Each row of the table belongs to one of 9 crystals that contain mercury and shows its formation energy and maximum atomic spin moment, as VASP 6.6.1 calculates them with PBE+U.

```
crystal      structure  formation energy (eV/atom)  max. spin moment of an atom (μB)
Ni3Hg3B4O12         R3                       −1.73                              1.81
NiHg3F8           Cmcm                       −1.84                              1.84
Ni2Hg2OF6        Fd-3m                       −1.91                              1.84
LiCrHgF6         P-31c                       −2.66                              2.91
NaCrHgF6        P4_2nm                       −2.62                              2.92
Fe2HgF6       P4_2/mnm                       −2.29                              3.78
MnHgF3            Cmcm                       −2.24                              4.30
Na2FeHgF7         Ima2                       −2.51                              4.42
Eu10Hg3Ru     P6_3/mmc                       −0.22                              6.86
```

The formation energy does not follow the maximum atomic spin moment in any clear way here. Of all entries, Eu10Hg3Ru has the largest maximum atomic spin moment, at 6.86 μB, and Ni3Hg3B4O12 the smallest maximum atomic spin moment, at 1.81 μB. Crystals that contain nickel, 3 in this table, reach a mean maximum atomic spin moment of 1.83 μB, while the others average 4.20 μB.